For 17 crystals of four elements, the table reports the volume per atom and density, computed at the PET-OMAD-S level in UPET. Mean atomic masses are derived from the formulas and do not depend on the calculations.

```
crystal      structure  volume per atom (Å³)  mean atomic mass (u)  density (g/cm³)
AlBPN               Cm                 11.73                  20.7            2.930
Na2MgGeO4         C2/m                 10.32                  25.9            4.160
Sc4AlGaN6       P4/nmm                 10.49                  30.0            4.754
AlBSbAs           Pmm2                 20.34                  58.6            4.785
TiSn3Se4S4        C2/m                 23.68                  70.7            4.956
La4LuSc3Si4       C2/m                 24.64                  81.5            5.490
CaMgW2Se8          I-4                 25.67                  88.7            5.734
GaB3Sb2As2        P3m1                 17.86                  61.9            5.759
NbVMo2O8          P2/m                 10.68                  38.6            6.006
Ba2ZrTiO6         Amm2                 13.84                  51.0            6.117
CdHgAsBr           R3m                 30.87                 117.0            6.291
BaPbTeSe           R3m                 34.73                 137.8            6.587
LaSn2BiO6          R-3                 16.12                  68.1            7.018
Zr2NbC2N         P-3m1                 11.81                  52.2            7.343
SrHfSb2Se2        P4mm                 25.09                 111.3            7.364
LaLuAl2O6       P4/mmm                 10.40                  46.4            7.404
MgHgPtSi        P6_3mc                 17.49                 112.0           10.636
```

- The volume per atom ranges from 10.32 Å³ for Na2MgGeO4 to 34.73 Å³ for BaPbTeSe.
- Crystals with a higher mean atomic mass tend to have a larger volume per atom as well, although the relation is not strict.
- One case that departs from this is LaLuAl2O6, whose mean atomic mass of 46.4 u exceeds the 20.7 u of AlBPN, while its volume per atom of 10.40 Å³ is smaller than the 11.73 Å³ of AlBPN.